For 14 crystals that contain bismuth, I give the mean nearest-neighbour distance, density of states near the Fermi level and formation energy below. These are calculated values, obtained with LDA as implemented in SIESTA.

```
crystal                    mean nearest-neighbour distance (Å)  DOS within 0.2 eV of the Fermi level (states/eV per atom)  formation energy (eV/atom)
TiBiO3 (R3m)                                              2.10                                                       0.47                      -2.452
TiBiO3 (cubic perovskite)                                 2.11                                                       0.47                      -2.422
Sr2TaBiO6 (P4/mmm)                                        2.21                                                       0.10                      -2.704
VMnBi2Br2 (Pm)                                            2.59                                                       0.75                      -0.163
LiIn2BiSe2 (I-4m2)                                        2.61                                                       0.09                      -0.517
TaBiSe4 (P2/m)                                            2.62                                                       0.17                      -0.499
SiPbBiSb (R3m)                                            2.72                                                       0.33                       0.243
ZnInBiTe (R3m)                                            2.73                                                       0.03                      -0.041
MgZn3Bi2S (P4/mmm)                                        2.73                                                       0.34                       0.238
FeBi2Se4 (R-3m)                                           2.75                                                       0.76                      -0.203
AlPd3Bi2I2 (I-4m2)                                        2.82                                                       0.40                      -0.464
TaBiI (P3m1)                                              2.86                                                       0.75                      -0.077
GaGe2BiTe5 (P3m1)                                         2.92                                                       0.38                      -0.145
Mg2Bi (P-6m2)                                             3.08                                                       0.50                      -0.032
```

- The highest formation energy in the table belongs to SiPbBiSb, at 0.243 eV/atom, and the lowest to Sr2TaBiO6, at -2.704 eV/atom.
- Where the mean nearest-neighbour distance is larger, the formation energy is usually higher too.
- GaGe2BiTe5 and SiPbBiSb do not fit the tendency. With 2.92 Å against 2.72 Å, GaGe2BiTe5 has the larger mean nearest-neighbour distance, while its formation energy of -0.145 eV/atom is lower than the 0.243 eV/atom of SiPbBiSb.
- The 3 crystals that contain oxygen have a mean formation energy of -2.526 eV/atom. The others average -0.151 eV/atom.